Results: formation energy, density and volume per atom of crystals of two elements

Calculated values of formation energy, density and volume per atom are given for 13 crystals of two elements. All calculations were carried out in UPET at the PET-OMAD-S level.

| crystal | structure | formation energy (eV/atom) | density (g/cm³) | volume per atom (Å³) |
|---|---|---|---|---|
| La3Y | Cu3Au type | 0.056 | 6.315 | 33.2 |
| BiSb | NiAs type | 0.070 | 8.669 | 31.7 |
| SrMg2 | Cmcm | -0.032 | 2.444 | 30.8 |
| NaGe2 | CdI2 type | -0.056 | 3.979 | 23.4 |
| RuTe2 | Pnnm | -0.311 | 8.669 | 22.7 |
| In6S7 | P2_1/m | -0.553 | 5.157 | 22.6 |
| InAs | rock salt | -0.059 | 6.965 | 22.6 |
| TaMo4 | I4/m | -0.087 | 11.919 | 15.7 |
| ZnAg | CsCl type | -0.072 | 9.518 | 15.1 |
| NbSi2 | P6_422 | -0.657 | 5.729 | 14.4 |
| AlRu3 | Pm-3n | 0.068 | 10.013 | 13.7 |
| CuPt | R-3m | -0.156 | 16.051 | 13.4 |
| Ta2H | C2/m | -0.151 | 16.122 | 12.5 |

- An inverse relation between volume per atom and density is observed: a larger volume per atom mostly goes with a lower density.
- Compare BiSb and In6S7: the volume per atom is larger for BiSb (31.7 Å³ against 22.6 Å³), whereas the density of BiSb is higher (8.669 g/cm³ against 5.157 g/cm³). This does not follow the tendency.
- Because the atoms of BiSb are heavier on average (165.4 u against 70.3 u for In6S7), BiSb is the denser crystal, its larger volume per atom notwithstanding.
- Of the crystals listed, La3Y has the largest volume per atom, 33.2 Å³, and Ta2H has the smallest volume per atom, 12.5 Å³.